## Crystals with the rock-salt structure: shear modulus, bulk modulus, elastic constant C44 and density

For 6 crystals with the rock-salt structure the table gives shear modulus, bulk modulus, elastic constant C44 and density. The numbers were calculated with r2SCAN, run in VASP.

| crystal | shear modulus (GPa) | bulk modulus (GPa) | C44 (GPa) | density (g/cm³) |
|---|---|---|---|---|
| TaC | 227 | 339.98 | 188.8 | 14.37 |
| YS | 50 | 100.50 | 27.3 | 4.77 |
| TiGe | 35 | 118.49 | 13.9 | 5.77 |
| YTe | 26 | 66.54 | 10.4 | 6.14 |
| RbF | 14 | 30.81 | 9.2 | 3.88 |
| KBr | 9 | 16.13 | 5.3 | 2.74 |

Looking at density, the range runs from 2.74 g/cm³ for KBr up to 14.37 g/cm³ for TaC. Sort by bulk modulus and the density mostly climbs along, though a few crystals step out of line. Take YS and YTe: the bulk modulus is higher for YS (100.50 GPa against 66.54 GPa), but the density is lower (4.77 g/cm³ against 6.14 g/cm³).